The table lists 15 point defects in crystals that contain copper with their maximum shift of a host atom and outward shift of the neighbours. All values were calculated with PET-OMat-S in UPET.

| crystal | crystal structure | defect | max. shift of a host atom (Å) | mean outward shift of neighbours (Å) |
|---|---|---|---|---|
| InCuO2 | R-3m | In-on-Cu antisite, −2% biaxial strain in the (0001) plane, cell of 28 atoms | 0.202 | 0.19 |
| Hf2CoCu | P4/mmm | Hf vacancy, cell of 31 atoms | 0.259 | 0.17 |
| ScInCu2O4 | P-3m1 | Cu vacancy, cell of 31 atoms | 0.108 | 0.08 |
| Al2CuAgO4 | P-6m2 | Cu-on-Al antisite, cell of 32 atoms | 0.089 | 0.08 |
| SrCuP | P6_3/mmc | Cu vacancy, cell of 23 atoms | 0.086 | 0.08 |
| NbCuPd6 | P4/mmm | Nb vacancy, cell of 31 atoms | 0.023 | 0.00 |
| CoCuSi4 | R-3m | Cu-on-Si antisite (10-fold site), cell of 24 atoms | 0.238 | -0.02 |
| Cu3Sn | P6_3/mmc | Cu vacancy, cell of 23 atoms | 0.100 | -0.02 |
| ZrCu4Ag | F-43m | Cu-on-Zr antisite, cell of 24 atoms | 0.026 | -0.02 |
| CuPt | R-3m | Cu-on-Pt antisite, cell of 32 atoms | 0.031 | -0.03 |
| Al7Cu | C2/m | Cu-on-Al antisite (site 3 of 4), cell of 32 atoms | 0.083 | -0.04 |
| CuIr | P4/mmm | Cu vacancy, cell of 31 atoms | 0.048 | -0.04 |
| In3Cu8Ag | R3m | In vacancy (next to 3 Ag, 12 Cu and 1 In), cell of 35 atoms | 0.454 | -0.05 |
| Al8NiCuMo2 | P4/mmm | Mo vacancy (next to 8 Al and 2 Ni), cell of 23 atoms | 0.080 | -0.06 |
| Y2CuAuSb4 | P-4m2 | Au-on-Sb antisite (site 3 of 3), cell of 32 atoms | 0.166 | -0.16 |

Sorting by outward shift of the neighbours does not sort by maximum shift of a host atom. In this set they seem unrelated.